Computed defect formation energy and maximum shift of a host atom for point defects in crystals that contain nitrogen

Using MACE-MPA-0 as implemented in MACE 0.3.16, we computed the defect formation energy and maximum shift of a host atom of 10 point defects in crystals that contain nitrogen. The table below summarizes these values.

| crystal | crystal structure | defect | defect formation energy (eV) | max. shift of a host atom (Å) |
|---|---|---|---|---|
| MgGa2GeN4 | I-4 | Mg vacancy, cell of 39 atoms | 5.34 | 0.08 |
| Hf8N5 | P-4m2 | O interstitial, cell of 27 atoms | -4.95 | 0.03 |
| ScAlIn4N6 | Cm | Cu interstitial, cell of 37 atoms | 2.89 | 0.76 |
| HfVN2 | P-6m2 | V vacancy, cell of 31 atoms | 0.62 | 0.29 |
| ZrHfN2 | P-3m1 | Hf vacancy (site 2 of 2), cell of 35 atoms | 1.91 | 0.11 |
| AlBN2 | P3m1 | O interstitial, −1.6% biaxial strain in the (0001) plane, cell of 37 atoms | 0.50 | 0.63 |
| Sc2AlN3 | Cmcm | Sc-on-Al antisite, cell of 24 atoms | -1.82 | 0.11 |
| In3AsPN | P3m1 | P-on-N antisite, cell of 24 atoms | -1.35 | 0.25 |
| ZrSi5N8 | I-4 | Zr-on-Si antisite (site 1 of 2), cell of 28 atoms | -0.68 | 0.51 |
| Si3Ge3N8 | Cc | N vacancy (site 4 of 8), cell of 27 atoms | 3.65 | 0.21 |

Within this table, the maximum shift of a host atom and the defect formation energy show no clear relation to each other. The values of the defect formation energy span from -4.95 eV, found for the O interstitial in Hf8N5, to 5.34 eV, found for the Mg vacancy in MgGa2GeN4. The defects studied carry no charge, and their energies are for atoms exchanged with the pure elements.